### Results for crystals that contain nitrogen, elastic constant C11, Debye temperature and maximum zone-centre phonon frequency without LO shift

For 17 crystals that contain nitrogen I computed the elastic constant C11, Debye temperature and maximum zone-centre phonon frequency without LO shift with MACE-MPA-0 in MACE 0.3.16, and the results are collected in the table below.

<table>
<tr><th>crystal</th><th>structure</th><th>C11 (GPa)</th><th>elastic Debye temperature (K)</th><th>max. phonon at Γ, no LO shift (cm⁻¹)</th></tr>
<tr><td>ZrVSiN</td><td>R3m</td><td>171.2</td><td>360.6</td><td>328.47</td></tr>
<tr><td>Nb3InN4</td><td>Pm-3m</td><td>470.5</td><td>399.3</td><td>383.05</td></tr>
<tr><td>TaNb2CN2</td><td>P-3m1</td><td>447.6</td><td>440.0</td><td>477.43</td></tr>
<tr><td>Zr3HfRu2N6</td><td>P-3m1</td><td>362.3</td><td>486.0</td><td>430.75</td></tr>
<tr><td>Hf2NbCr2N5</td><td>R3m</td><td>397.9</td><td>505.9</td><td>480.18</td></tr>
<tr><td>Ca3PN</td><td>Pm-3m</td><td>134.0</td><td>512.7</td><td>363.04</td></tr>
<tr><td>Zr2HfNbN4</td><td>R3m</td><td>413.9</td><td>525.6</td><td>483.06</td></tr>
<tr><td>ZrHfAlN3</td><td>P3m1</td><td>378.5</td><td>528.0</td><td>616.46</td></tr>
<tr><td>HfNbV2N4</td><td>P4/mmm</td><td>416.6</td><td>528.7</td><td>535.67</td></tr>
<tr><td>Y4AlN5</td><td>R-3m</td><td>291.0</td><td>547.0</td><td>579.23</td></tr>
<tr><td>Ta2NbN3</td><td>R32</td><td>675.6</td><td>555.2</td><td>527.44</td></tr>
<tr><td>VCrWN3</td><td>P3m1</td><td>494.6</td><td>567.6</td><td>472.06</td></tr>
<tr><td>MgSiN2</td><td>P3m1</td><td>233.7</td><td>569.6</td><td>1021.52</td></tr>
<tr><td>HfTiN2</td><td>P-6m2</td><td>503.2</td><td>602.5</td><td>597.26</td></tr>
<tr><td>Zr2VN3</td><td>P-3m1</td><td>393.4</td><td>603.4</td><td>470.71</td></tr>
<tr><td>Sc2InN3</td><td>P-3m1</td><td>375.3</td><td>628.1</td><td>574.63</td></tr>
<tr><td>Sc2AlN3</td><td>P-3m1</td><td>421.9</td><td>878.6</td><td>683.44</td></tr>
</table>

Looking at the maximum zone-centre phonon frequency without LO shift, the extremes are MgSiN2 at 1021.52 cm⁻¹ and ZrVSiN at 328.47 cm⁻¹. On the whole, a higher Debye temperature goes along with a higher maximum zone-centre phonon frequency without LO shift in this set. The trend breaks for Zr2VN3 relative to ZrHfAlN3, where a higher Debye temperature (603.4 K rather than 528.0 K) comes with a maximum zone-centre phonon frequency without LO shift that is lower, namely 470.71 cm⁻¹ rather than 616.46 cm⁻¹.